### Crystals that contain iron compared by maximum atomic spin moment, mean nearest-neighbour distance and density

Below are the maximum atomic spin moment, mean nearest-neighbour distance and density of 10 crystals that contain iron. Each value comes from a PBEsol calculation carried out in VASP.

| crystal | structure | max. spin moment of an atom (μB) | mean nearest-neighbour distance (Å) | density (g/cm³) |
|---|---|---|---|---|
| Fe2Ni4Ir3 | Imm2 | 2.4 | 2.51 | 14.35 |
| FeCoNiPt | Cm | 2.7 | 2.51 | 12.82 |
| Fe3Ni7PdPt | Pmmm | 2.9 | 2.47 | 10.62 |
| Fe2CoNi5 | Pmmm | 2.8 | 2.45 | 9.11 |
| Fe5Co4Ni | R-3m | 2.7 | 2.41 | 8.70 |
| Fe4TeSe3 | Pmm2 | 1.9 | 2.44 | 7.94 |
| Fe4Si3Sn | R3 | 1.4 | 2.33 | 7.33 |
| SrCaTaFeO6 | F-43m | 3.7 | 2.13 | 6.29 |
| Ca3FeCu2O6 | P4/mmm | 2.8 | 2.04 | 4.77 |
| CaFeSi2O6 | C2/c | 3.6 | 1.74 | 3.73 |

The mean nearest-neighbour distance and the density largely go together: a larger mean nearest-neighbour distance usually comes with a higher density. Fe4TeSe3 and Fe5Co4Ni provide a counterexample. The mean nearest-neighbour distance of Fe4TeSe3 is larger (2.44 Å against 2.41 Å), but the density of Fe4TeSe3 is lower (7.94 g/cm³ against 8.70 g/cm³).